# A worked example: densities of states near the Fermi level in crystals of the CsCl type

We calculated the densities of states near the Fermi level of 6 crystals of the CsCl type with PBE+SOC, running the calculations in FLEUR MaX-R8.1. The table gathers the results. The structures used here were relaxed beforehand with PBE, another method. The mean atomic mass was not calculated in the usual sense. You can get it from the formula alone.

\begin{tabular}{lrr}
\hline
crystal & DOS within 0.2 eV of the Fermi level (states/eV per atom) & mean atomic mass (u) \\
\hline
InPd & 0.4 & 110.6 \\
InRh & 0.6 & 108.9 \\
LiPb & 0.4 & 107.1 \\
CaIn & 0.5 & 77.4 \\
TiRu & 0.3 & 74.5 \\
AlRu & 0.8 & 64.0 \\
\hline
\end{tabular}

For density of states near the Fermi level and mean atomic mass, this table shows no clear relation.